For 13 films with (010) faces I calculated the ionisation energy, electron affinity and band gap with PBEsol, using Quantum ESPRESSO 7.5. The results are in the table.

```
crystal           crystal structure    film  ionisation energy (eV)  electron affinity (eV)  band gap (eV)
Zn2CdHg3Te6(010)                 Cm  13.4 Å                   5.097                   4.158           0.94
Ca2ZrSnS6(010)               P2_1/c  14.0 Å                   6.085                   5.182           0.90
ZnCd2Te3(010)                  Imm2  20.2 Å                   5.128                   4.023           1.11
AlHO2(010)                     Pnma   7.1 Å                   6.552                   2.635           3.92
Pb2O3(010)                     Cmcm  11.1 Å                   5.247                   4.056           1.19
Mg2SnO4(010)                   Pbam   4.9 Å                   6.237                   3.274           2.96
Al2GaInP4(010)                   Cm   3.9 Å                   5.788                   3.818           1.97
KClO3(010)                   P2_1/m   5.6 Å                   6.908                   1.365           5.54
YIn2N3(010)                    Immm   9.6 Å                   4.098                   3.640           0.46
Mg2ZnHgSe4(010)                  Cm   4.2 Å                   6.059                   3.735           2.32
ZrTiS4(010)                  P2_1/m   3.7 Å                   6.355                   4.989           1.37
ZnCl2(010)                   Pna2_1  15.6 Å                   7.540                   4.011           3.53
Zn2Cd2TeSe3(010)                 Cm   4.2 Å                   5.828                   3.440           2.39
```

Crystals with a larger band gap mostly had a smaller electron affinity. This did not hold for ZrTiS4(010) compared with YIn2N3(010). With a larger band gap of 1.37 eV against 0.46 eV, ZrTiS4(010) still had a larger electron affinity, 4.989 eV against 3.640 eV.

I split the table into the 4 crystals that contain oxygen and the remainder. The mean electron affinity was 2.833 eV for the first group and 4.111 eV for the second. Of all the crystals in the table, Ca2ZrSnS6(010) came out with the largest electron affinity, 5.182 eV, while KClO3(010) came out with the smallest electron affinity, 1.365 eV.